Calculations with PBEsol in the unnamed code have given us the mean nearest-neighbour distance and density of 19 crystals of three elements, which are set out in the table below. The column for mean atomic mass is derived from the formulas alone and required no calculation.

```
crystal           structure  mean atomic mass (u)  mean nearest-neighbour distance (Å)  density (g/cm³)
CsGeI3     cubic perovskite                 117.2                               3.1572            4.909
TmInAu2             Heusler                 169.4                               2.9804           13.804
InAuSn         half-Heusler                 143.5                               2.8582            9.943
Cd3HgTe4              P-43m                 131.0                               2.8107            6.356
ScAu7Pt                Imm2                 179.9                               2.8064           17.644
SrSiSb                   R3                  79.2                               2.7600            4.520
LiInTe2               I-42d                  94.2                               2.7445            4.831
Nb3Al5Co4                Pm                  54.1                               2.5853            6.561
TaAl3Ni2             P4/mmm                  63.2                               2.5315            7.943
TiPdSi         half-Heusler                  60.8                               2.5163            6.173
Si6GePb3                R3m                  86.3                               2.4688            5.586
Al2Cu3Ru3              R-3m                  68.5                               2.4566            8.963
TiNiGe                 Pnma                  59.7                               2.4234            7.351
Ni6MoSi6             P6/mmm                  47.4                               2.3565            6.827
Li3CrS4               P-43m                  25.1                               2.2308            1.666
HfMoN2                 Pnnm                  75.6                               2.2176           11.700
TaMo2N3                 R32                  69.1                               2.1787           11.310
ScTiO3                 R-3c                  28.2                               1.9984            4.391
Si3GeO8                P2/m                  23.7                               1.7902            4.788
```

Among these crystals, CsGeI3 has the largest mean nearest-neighbour distance, at 3.1572 Å, while Si3GeO8 has the smallest, at 1.7902 Å. Looking across the table, the mean nearest-neighbour distance and the mean atomic mass mostly move together, so that a larger mean nearest-neighbour distance usually comes with a higher mean atomic mass. The comparison between Nb3Al5Co4 and HfMoN2 runs the other way. Although the mean nearest-neighbour distance of Nb3Al5Co4 is larger, at 2.5853 Å against 2.2176 Å, its mean atomic mass is lower, at 54.1 u against 75.6 u. Although the mean nearest-neighbour distance of ScAu7Pt (2.8064 Å) is very close to that of SrSiSb (2.7600 Å), the two differ clearly in mean atomic mass, with 179.9 u against 79.2 u.